# Gap between filled and empty levels, substitution energy and maximum atomic spin moment of nitrogen-doped crystals that contain oxygen

For 13 nitrogen-doped crystals that contain oxygen, the gap between filled and empty levels, substitution energy and maximum atomic spin moment were calculated with PBEsol using VASP. The values are given below.

| crystal | crystal structure | defect | gap between filled and empty levels (eV) | substitution energy (eV) | max. spin moment of an atom (μB) |
|---|---|---|---|---|---|
| Ca2GeO4 | P2_1/c | N-doped, cell of 28 atoms | 0.5 | 5.290 | 0.530 |
| Zn2Al3InO8 | Cm | N-doped, cell of 28 atoms | 0.2 | 4.956 | 0.406 |
| MgVO3 | Cmcm | N-doped, cell of 40 atoms | 0.1 | 3.160 | 0.991 |
| Y2TaNbO8 | C2 | N-doped, cell of 24 atoms | 0.5 | 5.418 | 0.474 |
| HfTi3O8 | C222 | N-doped, cell of 36 atoms | 0.7 | 5.073 | 0.474 |
| SiO2 | rutile | N-doped, cell of 24 atoms | 0.6 | 4.623 | 0.526 |
| MgZnO2 | C2/m | N-doped, cell of 32 atoms | 0.0 | 4.977 | 0.279 |
| SrHfO3 | I4/mcm | N-doped, cell of 30 atoms | 0.0 | 5.578 | 0.465 |
| AlGaO3 | R32 | N-doped, cell of 40 atoms | 0.7 | 5.116 | 0.494 |
| Al4CO4 | Cmc2_1 | N-doped, cell of 36 atoms | 0.7 | 5.030 | 0.406 |
| La5YO9 | Cm | N-doped, cell of 30 atoms | 0.5 | 5.575 | 0.478 |
| Li3AsO4 | Pmn2_1 | N-doped, cell of 32 atoms | 0.5 | 5.248 | 0.544 |
| Si2SnO6 | C2 | N-doped, cell of 36 atoms | 0.5 | 5.082 | 0.488 |

In this set of crystals, gap between filled and empty levels and maximum atomic spin moment do not appear to be related in any clear way. Of all entries, N-doped MgVO3 has the largest maximum atomic spin moment, at 0.991 μB, while N-doped MgZnO2 has the smallest maximum atomic spin moment, at 0.279 μB.

Only neutral defects are considered. Their energies are for atoms exchanged with the pure elements.